Table of distance to the site's neighbours and change in volume per atom: point defects in crystals that contain nitrogen

We calculated the distance to the site's neighbours and change in volume per atom of 14 point defects in crystals that contain nitrogen with PBE, using VASP. The results are collected in the table.

```
crystal     crystal structure                                           defect  mean distance to neighbours (Å)  change in volume (%)
TaN                   WC type                       Zr-doped, cell of 36 atoms                             2.29                   0.7
MgZnSi2N4                P2_1                                          12.5% C                             1.83                   2.2
Ta2W3N5                 P-6m2                       Nb-doped, cell of 40 atoms                             2.25                   0.2
YSc4N5                   R-3m                       Si-doped, cell of 30 atoms                             2.52                   4.4
KAuC2N2                   R-3                       Sr-doped, cell of 36 atoms                             2.63                  −4.6
Hf2CN                      Pm                                          8.33% V                             2.28                  −1.7
ZrTiN2                 P4/mmm                                          12.5% O                             2.35                   0.8
Ti5Nb2C3N4                R3m                                          8.33% O                             2.26                   0.3
Al2Ga2P3N                  C2                       Ge-doped, cell of 32 atoms                             2.41                   4.8
ZrHf3N4                 Pm-3m                       Mo-doped, cell of 32 atoms                             2.28                  −1.0
AlGa5P3N3                P3m1                        O-doped, cell of 36 atoms                             2.22                   2.4
ScN                    I4/mmm  6.25% Ge, −3% biaxial strain in the (001) plane                             2.41                   2.5
Sc2GaInN4                P2/m                       Zn-doped, cell of 32 atoms                             2.31                   0.5
Hf3Ge3N8                   R3                                          12.5% C                             2.07                   2.2
```

The change in volume per atom does not follow the distance to the site's neighbours in any clear way here.